## Table of electron–phonon coupling constant, bulk modulus and basal-plane product of resistivity and mean free path for crystals of four elements

For each of 11 crystals of four elements, the table gives electron–phonon coupling constant, bulk modulus and basal-plane product of resistivity and mean free path. Values are results of PBEsol calculations carried out with the unnamed code.

| crystal | electron–phonon coupling λ | bulk modulus (GPa) | basal-plane product of resistivity and mean free path (×10⁻¹⁶ Ω m²) |
|---|---|---|---|
| Sr2NiCuAs2 (P-6m2) | 0.214 | 70.55 | 17.344 |
| In2Ni2SnSb (P-4m2) | 0.301 | 92.68 | 13.567 |
| TaWMoAs3 (P3m1) | 0.338 | 200.94 | 14.580 |
| Al3NiIrRu (P3m1) | 0.210 | 212.14 | 13.095 |
| TaAlCoIr (P4mm) | 0.517 | 242.61 | 8.977 |
| HfVWC2 (R3m) | 0.340 | 253.54 | 15.485 |
| CoCuRhMo (I-4m2) | 0.468 | 259.97 | 7.369 |
| TaVMoC2 (R3m) | 0.894 | 285.59 | 8.546 |
| TiTaVN3 (P-6) | 0.275 | 292.93 | 27.585 |
| TiNb2CN2 (P-6m2) | 0.621 | 297.63 | 8.182 |
| TaWMoN3 (R3) | 0.977 | 380.41 | 7.701 |

The largest electron–phonon coupling constant in the table belongs to TaWMoN3 (0.977), the smallest to Al3NiIrRu (0.210). There is a tendency for the basal-plane product of resistivity and mean free path to be smaller in crystals whose electron–phonon coupling constant is larger, with some exceptions. HfVWC2 and Al3NiIrRu do not follow this tendency. HfVWC2 has the larger electron–phonon coupling constant (0.340 against 0.210), but its basal-plane product of resistivity and mean free path (15.485 ×10⁻¹⁶ Ω m²) is larger than that of Al3NiIrRu (13.095 ×10⁻¹⁶ Ω m²). The mean electron–phonon coupling constant is 0.669 over the 4 crystals that contain molybdenum and 0.354 over all other entries.